Below are 9 crystals that contain titanium. For each, volume per atom, elastic constant C44, formation energy and minimum optical phonon frequency were calculated with SevenNet-0, using SevenNet.

| crystal | structure | volume per atom (Å³) | C44 (GPa) | formation energy (eV/atom) | min. optical phonon at Γ (cm⁻¹) |
|---|---|---|---|---|---|
| Ti4Fe2CN | P-3m1 | 12.02 | 65 | -0.6974 | 73 |
| Ti2CuAg | P3m1 | 16.34 | 30 | -0.0231 | 67 |
| TiCu2Mo | P-6m2 | 14.11 | 30 | 0.1046 | 70 |
| Hf2TiN2 | R3m | 13.26 | 28 | -1.5046 | 69 |
| HfTiNbN3 | P3m1 | 10.80 | 137 | -1.5217 | 96 |
| Sc3TiN4 | Pm-3m | 11.00 | 92 | -1.9016 | -109 |
| TiFeCoNi | P4mm | 12.27 | 53 | -0.2125 | 169 |
| MgTiO3 | R-3c | 10.52 | 87 | -2.8800 | -239 |
| ZrTiGe2O6 | R3m | 13.83 | 19 | -2.3351 | 74 |

HfTiNbN3 has the highest elastic constant C44 in the table, 137 GPa. The lowest elastic constant C44 belongs to ZrTiGe2O6, with 19 GPa. Crystals with a larger volume per atom mostly have a lower elastic constant C44.

Compare Ti2CuAg and ZrTiGe2O6. For Ti2CuAg, the volume per atom is 16.34 Å³, for ZrTiGe2O6 it is 13.83 Å³. So the volume per atom of Ti2CuAg is larger. But the elastic constant C44 of Ti2CuAg, 30 GPa, is higher than that of ZrTiGe2O6, 19 GPa. The crystals that contain nitrogen number 4. Their elastic constant C44 is 80 GPa on average, against 44 GPa for the others. In the table below, negative frequencies stand for imaginary ones. Any imaginary frequency shows that the structure is unstable in this form. Some of these crystals exist only on paper. Calculations of this kind cannot tell which ones can be made.